### Calculated maximum atomic spin moment, volume per atom and band gap of crystals that contain lanthanum

Below are 6 crystals that contain lanthanum. Their maximum atomic spin moment, volume per atom and band gap come from r2SCAN calculations run in VASP 6.6.1. The column for mean atomic mass is taken from the formula alone.

| crystal | max. spin moment of an atom (μB) | mean atomic mass (u) | volume per atom (Å³) | band gap (eV) |
|---|---|---|---|---|
| La2AlRuO6 (P4/mmm) | 0.731 | 50.2 | 11.61 | 0.00 |
| KLaRu2O6 (Imm2) | 1.408 | 47.6 | 12.15 | 0.00 |
| Ba2LaRuO6 (C2/m) | 2.099 | 61.1 | 15.68 | 0.98 |
| LaCrTeO6 (P312) | 2.828 | 46.1 | 13.38 | 2.28 |
| CaLaTiFeO6 (F-43m) | 4.098 | 37.9 | 11.79 | 0.79 |
| La2Mn2Se2O3 (I4/mmm) | 4.351 | 66.0 | 17.96 | 1.30 |

In most cases a crystal whose band gap is larger than another's also has a volume per atom that is larger. LaCrTeO6 and Ba2LaRuO6 go the other way. Although the band gap of LaCrTeO6 is larger (2.28 eV versus 0.98 eV), its volume per atom of 13.38 Å³ is smaller than the 15.68 Å³ found for Ba2LaRuO6. Averaged over the 3 crystals that contain ruthenium, the band gap is 0.33 eV. Over the rest it is 1.46 eV.